Worked example with crystals of space group Cmcm and their mean nearest-neighbour distance and net spin moment per atom

We calculated the mean nearest-neighbour distance and net spin moment per atom for 10 crystals of space group Cmcm and collected the results in the table below. The method was PBE, and the program was VASP. The mean atomic mass in the table was not a result of the calculations. It followed directly from the chemical formula.

| crystal | mean atomic mass (u) | mean nearest-neighbour distance (Å) | net moment per atom (μB) |
|---|---|---|---|
| MgCr2O4 | 27.5 | 1.99 | 0.000 |
| Hf3Ni2Si3 | 92.1 | 2.46 | 0.000 |
| CeNO4 | 36.4 | 1.57 | 0.167 |
| VCrO4 | 27.8 | 1.77 | 0.500 |
| MnPO4 | 25.0 | 1.60 | 0.667 |
| MnNi2Ge2 | 63.5 | 2.40 | 0.746 |
| NaCrF3 | 26.4 | 2.15 | 0.800 |
| FePO4 | 25.1 | 1.61 | 0.813 |
| MnSO4 | 25.2 | 1.59 | 0.833 |
| GdNi | 108.0 | 2.74 | 3.613 |

Of all the crystals, GdNi had the largest mean nearest-neighbour distance (2.74 Å), while CeNO4 had the smallest (1.57 Å). As a rule, a larger mean nearest-neighbour distance went along with a higher mean atomic mass in this table. The rule was a tendency, and it had exceptions. The trend did not hold for every pair. NaCrF3 had the larger mean nearest-neighbour distance (2.15 Å against 1.57 Å), yet its mean atomic mass (26.4 u) was lower than that of CeNO4 (36.4 u).